Calculated ionisation energy, band gap and electron affinity for films that contain sulfur

The table lists ionisation energy, band gap and electron affinity for 9 films that contain sulfur, calculated with PW91 in GPAW. Structures were relaxed beforehand with PBE.

| crystal | crystal structure | film | ionisation energy (eV) | band gap (eV) | electron affinity (eV) |
|---|---|---|---|---|---|
| MgCdS2(11-20) | P3m1 | 8.2 Å | 6.40 | 2.4 | 3.96 |
| AgGaS2(110) | I-42d | 4.1 Å | 6.35 | 2.4 | 3.93 |
| Mg2SeS(11-20) | P3m1 | 10.4 Å | 6.34 | 3.0 | 3.32 |
| GaInS3(11-20) | R3c | 12.9 Å | 6.20 | 1.3 | 4.87 |
| ZnCdSeS(11-20) | P3m1 | 6.2 Å | 6.06 | 2.0 | 4.01 |
| Mg2TeS(010) | Cm | 10.8 Å | 5.73 | 2.3 | 3.47 |
| Co2SbAsS2(001) | P2_1 | 11.5 Å | 4.85 | 0.2 | 4.61 |
| SnPbTeS(11-20) | R3m | 4.4 Å | 4.78 | 1.3 | 3.51 |
| WSBr(001) | F-43m | 15.1 Å | 4.67 | 0.6 | 4.06 |

The band gap ranges from 0.2 eV for Co2SbAsS2(001) to 3.0 eV for Mg2SeS(11-20). Crystals with a larger band gap mostly have a higher ionisation energy. Not every pair follows this. For Mg2TeS(010) the band gap is 2.3 eV, for GaInS3(11-20) it is 1.3 eV, yet the ionisation energy of Mg2TeS(010), at 5.73 eV, is lower than the 6.20 eV of GaInS3(11-20). Mean band gap: 2.6 eV for the 3 crystals that contain magnesium, 1.3 eV for the rest.